The table below lists the density of states near the Fermi level and maximum atomic spin moment of 8 point defects in crystals that contain oxygen, all calculated with PBE in VASP 6.6.1.

| crystal | crystal structure | defect | DOS within 0.4 eV of the Fermi level (states/eV per atom) | max. spin moment of an atom (μB) |
|---|---|---|---|---|
| LiCo2O4 | P2/m | 12.5% Fe | 0.541 | 1.970 |
| AlCo4SiO8 | F-43m | Zn-doped, cell of 28 atoms | 0.527 | 2.713 |
| CoPtO2 | R-3m | 25% Fe, −2.25% biaxial strain in the (0001) plane | 0.424 | 0.742 |
| Ba3ZrRu2O9 | P6_3/mmc | Sc-doped, cell of 30 atoms | 0.401 | 0.688 |
| NaTiO2 | R-3m | Na-on-Ti antisite, cell of 28 atoms | 0.336 | 0.333 |
| TiTaO4 | I4_1md | Pb-doped, cell of 36 atoms | 0.317 | 0.703 |
| Ba4FeNiO8 | Pc | O vacancy (site 8 of 8), cell of 27 atoms | 0.294 | 2.868 |
| VMnO4 | Pmn2_1 | Mn vacancy, cell of 23 atoms | 0.251 | 2.692 |

Do not look for a trend between the maximum atomic spin moment and the density of states near the Fermi level here, because the table does not show one. The maximum atomic spin moment barely differs between Zn-doped AlCo4SiO8 (2.713 μB) and the Mn vacancy in VMnO4 (2.692 μB). The density of states near the Fermi level does: 0.527 states/eV per atom against 0.251 states/eV per atom. Of all the entries, LiCo2O4 with 12.5% Fe has the highest density of states near the Fermi level, at 0.541 states/eV per atom, and the Mn vacancy in VMnO4 has the lowest, at 0.251 states/eV per atom. The mean density of states near the Fermi level is 0.497 states/eV per atom among the 3 crystals that contain cobalt and 0.320 states/eV per atom among the rest.